# Films with (010) faces that contain sulfur, calculated electron affinity, mean nearest-neighbour distance and surface energy

The following table contains calculated values of the electron affinity, mean nearest-neighbour distance and surface energy for 9 films with (010) faces that contain sulfur. The calculations were carried out in GPAW with PBE.

```
crystal         crystal structure    film  electron affinity (eV)  mean nearest-neighbour distance (Å)  surface energy (J/m²)
CuAsS(010)                   Pnma   5.7 Å                    4.02                               2.2224                  0.376
Zn4SeS3(010)                   Cm   7.8 Å                    3.74                               2.3154                  0.372
AlAgSeS(010)                   Cc   8.3 Å                    3.97                               2.3722                  0.352
Cd4SeS3(010)                   Cm  10.6 Å                    4.36                               2.5325                  0.290
Zn2CdSe2S(010)                 Cm   4.1 Å                    3.61                               2.3601                  0.235
Ge4SnTe4S(010)                 Cm   4.2 Å                    3.91                               2.7059                  0.160
Ge2TeS(010)                    Cm   4.0 Å                    3.95                               2.5302                  0.159
Pb5TeS4(010)                 C2/m   4.3 Å                    3.18                               2.7559                  0.153
Pb3TeSeS(010)                Imm2   6.3 Å                    3.22                               2.8432                  0.078
```

For most entries, a larger electron affinity is accompanied by a higher surface energy. Cd4SeS3(010) and Zn4SeS3(010) run against this tendency. Although Cd4SeS3(010) has the larger electron affinity (4.36 eV, compared with 3.74 eV for Zn4SeS3(010)), its surface energy of 0.290 J/m² is lower than the 0.372 J/m² of Zn4SeS3(010).